The table below lists density, volume per atom, lattice parameter c and band gap for 7 crystals with the wurtzite structure, all calculated with vdW-DF3-opt2 in Quantum ESPRESSO 7.5.

```
crystal	density (g/cm³)	volume per atom (Å³)	c (Å)	band gap (eV)
BP	2.964	11.70	5.3007	1.01
MgTe	3.735	33.77	7.4652	2.40
ZnS	4.134	19.57	6.2528	2.01
InSb	5.538	35.47	7.6360	0.00
ZnTe	5.603	28.60	7.1108	1.12
CdTe	5.638	35.34	7.6148	0.54
GaN	6.029	11.53	5.2152	1.76
```

The lattice parameter c is largest for InSb, at 7.6360 Å, and smallest for GaN, at 5.2152 Å. There are no exceptions here: the order by volume per atom and the order by lattice parameter c are identical. For lattice parameter c, the mean is 7.3969 Å across the 3 crystals that contain tellurium and 6.1012 Å across the others.